Calculations with PET-OMat-S in UPET 0.3.1 supply the distance to the site's neighbours and substitution energy of the 18 gallium-doped crystals shown below.

```json
[
  {"crystal": "LaRhSi3", "crystal structure": "I4mm", "defect": "Ga-doped, cell of 25 atoms", "mean distance to neighbours (Å)": 2.661, "substitution energy (eV)": 0.2},
  {"crystal": "Sn2Se3S", "crystal structure": "–", "defect": "Ga-doped, sheet, cell of 36 atoms", "mean distance to neighbours (Å)": 2.653, "substitution energy (eV)": 0.3},
  {"crystal": "Cu3Pt", "crystal structure": "Cu3Au type", "defect": "Ga-doped, cell of 32 atoms", "mean distance to neighbours (Å)": 2.650, "substitution energy (eV)": -1.1},
  {"crystal": "SiSn", "crystal structure": "R-3m", "defect": "Ga-doped, cell of 28 atoms", "mean distance to neighbours (Å)": 2.581, "substitution energy (eV)": -0.1},
  {"crystal": "ZnCd2SeS2", "crystal structure": "P3m1", "defect": "Ga-doped, cell of 24 atoms", "mean distance to neighbours (Å)": 2.514, "substitution energy (eV)": 0.8},
  {"crystal": "Ge", "crystal structure": "diamond", "defect": "Ga-doped, cell of 32 atoms", "mean distance to neighbours (Å)": 2.474, "substitution energy (eV)": 0.1},
  {"crystal": "NaPt3B", "crystal structure": "P6/mmm", "defect": "Ga-doped, cell of 30 atoms", "mean distance to neighbours (Å)": 2.426, "substitution energy (eV)": 0.1},
  {"crystal": "AlInHgSe2S2", "crystal structure": "C2", "defect": "Ga-doped, cell of 35 atoms", "mean distance to neighbours (Å)": 2.417, "substitution energy (eV)": -0.7},
  {"crystal": "Si3C", "crystal structure": "P-4m2", "defect": "Ga-doped, +1.2% biaxial strain in the (001) plane, cell of 32 atoms", "mean distance to neighbours (Å)": 2.340, "substitution energy (eV)": 0.6},
  {"crystal": "SiGeSnN4", "crystal structure": "Imma", "defect": "Ga-doped, cell of 28 atoms", "mean distance to neighbours (Å)": 2.077, "substitution energy (eV)": 0.9},
  {"crystal": "Na2ZnGeO4", "crystal structure": "C2/m", "defect": "Ga-doped, cell of 32 atoms", "mean distance to neighbours (Å)": 2.055, "substitution energy (eV)": 0.2},
  {"crystal": "TiO2", "crystal structure": "I4_1/amd", "defect": "Ga-doped, cell of 30 atoms", "mean distance to neighbours (Å)": 1.993, "substitution energy (eV)": 5.1},
  {"crystal": "Al2TeC", "crystal structure": "R3m", "defect": "Ga-doped, cell of 64 atoms", "mean distance to neighbours (Å)": 1.975, "substitution energy (eV)": 0.5},
  {"crystal": "SiGe3O8", "crystal structure": "C2/m", "defect": "Ga-doped, cell of 48 atoms", "mean distance to neighbours (Å)": 1.967, "substitution energy (eV)": 3.8},
  {"crystal": "MnSiN2", "crystal structure": "Pna2_1", "defect": "Ga-doped, cell of 32 atoms", "mean distance to neighbours (Å)": 1.949, "substitution energy (eV)": 1.9},
  {"crystal": "Mg4TeO7", "crystal structure": "F-43m", "defect": "Ga-doped, cell of 24 atoms", "mean distance to neighbours (Å)": 1.868, "substitution energy (eV)": 1.4},
  {"crystal": "Sc2Ge2O7", "crystal structure": "C2/m", "defect": "Ga-doped, cell of 33 atoms", "mean distance to neighbours (Å)": 1.850, "substitution energy (eV)": 1.4},
  {"crystal": "CdSiH6", "crystal structure": "R-3", "defect": "Ga-doped, cell of 32 atoms", "mean distance to neighbours (Å)": 1.745, "substitution energy (eV)": 1.1}
]
```

Taken as a whole, the table shows a smaller distance to the site's neighbours for crystals whose substitution energy is higher. An exception is found in Ga-doped Sn2Se3S and Ga-doped AlInHgSe2S2. The substitution energy of Ga-doped Sn2Se3S is higher (0.3 eV against -0.7 eV), but its distance to the site's neighbours, at 2.653 Å, is larger than that of Ga-doped AlInHgSe2S2, at 2.417 Å.

The largest distance to the site's neighbours in the table belongs to Ga-doped LaRhSi3 (2.661 Å). The smallest is that of Ga-doped CdSiH6 (1.745 Å). The mean distance to the site's neighbours is 1.947 Å for the 5 crystals that contain oxygen, as against 2.343 Å for the rest of the table. Each defect is taken to be neutral. In computing its energy, atoms are exchanged with the pure elements.